For 14 crystals that contain aluminium, the band gaps were computed with PBE+D3 using ABINIT, and the results are collected in the following table. The crystal structures used here had previously been relaxed with PBEsol. The mean atomic mass in the table is not a calculated result but follows from the chemical formula.

```
crystal                    mean atomic mass (u)  band gap (eV)
AlGaInSb3 (Imm2)                          96.13           0.24
InAlSb2 (Pmc2_1)                          96.33           0.56
Al5SbAs4 (R3m)                            55.64           0.62
AlIn3P4 (P-43m)                           61.92           1.27
Al5As4P (R3m)                             46.56           1.39
GaAlP2 (Pmc2_1)                           39.66           1.45
AlInP2 (Pmc2_1)                           50.94           1.52
AlInP2 (P-4m2)                            50.94           1.63
Al3InP4 (P-43m)                           39.96           1.75
AlP (wurtzite)                            28.98           1.94
GaAlN2 (P-4m2)                            31.18           2.87
AlN (zinc blende)                         20.49           3.32
K2Al2Sb2O7 (P-3m1)                        37.51           3.46
LaAlO3 (cubic perovskite)                 42.78           3.54
```

When the crystals are compared in pairs, the one with the higher mean atomic mass usually has the smaller band gap. A counterexample is LaAlO3, whose mean atomic mass (42.78 u) is higher than that of AlP (28.98 u) but whose band gap (3.54 eV) is larger than the value for AlP (1.94 eV). Similarly, the results for AlInP2 (P-4m2) and GaAlP2 do not fit the tendency. With 50.94 u and 39.66 u, respectively, the mean atomic mass is higher for AlInP2 (P-4m2), but the band gap of AlInP2 (P-4m2), 1.63 eV, is larger than that of GaAlP2, 1.45 eV. Of the crystals listed, LaAlO3 has the largest band gap, 3.54 eV, and AlGaInSb3 has the smallest band gap, 0.24 eV.